**Calculated values: ionisation energy, energy above the bulk, electron affinity and mean nearest-neighbour distance of sheets that contain tellurium**

All values below are calculated results, not measurements: ionisation energy, energy above the bulk, electron affinity and mean nearest-neighbour distance of 8 sheets that contain tellurium, obtained with LDA using CP2K.

```
crystal	form	ionisation energy (eV)	energy above the bulk (J/m²)	electron affinity (eV)	mean nearest-neighbour distance (Å)
GeSb2Te4	single layer	5.050	0.33	4.351	2.9428
Bi2Te3	single layer	5.546	0.30	4.558	3.0679
MoTe2	4 layers	4.905	0.25	4.157	2.7076
In2TeSe	2 layers	5.290	0.18	4.497	2.7162
Ga3Te2Se	single layer	5.258	0.17	3.793	2.4832
FeTe2C2N2	single layer	4.403	0.17	3.514	1.5144
Ga5InTe6	2 layers	5.029	0.16	4.189	2.5546
GaTe	2 layers	5.029	0.15	4.233	2.5266
```

The mean nearest-neighbour distance of Bi2Te3 is the largest in the set (3.0679 Å), and that of FeTe2C2N2 is the smallest (1.5144 Å). In most cases, the crystal with the larger electron affinity also has the larger mean nearest-neighbour distance. GaTe goes against this: its electron affinity is larger than that of MoTe2 (4.233 eV against 4.157 eV), yet its mean nearest-neighbour distance is smaller (2.5266 Å against 2.7076 Å).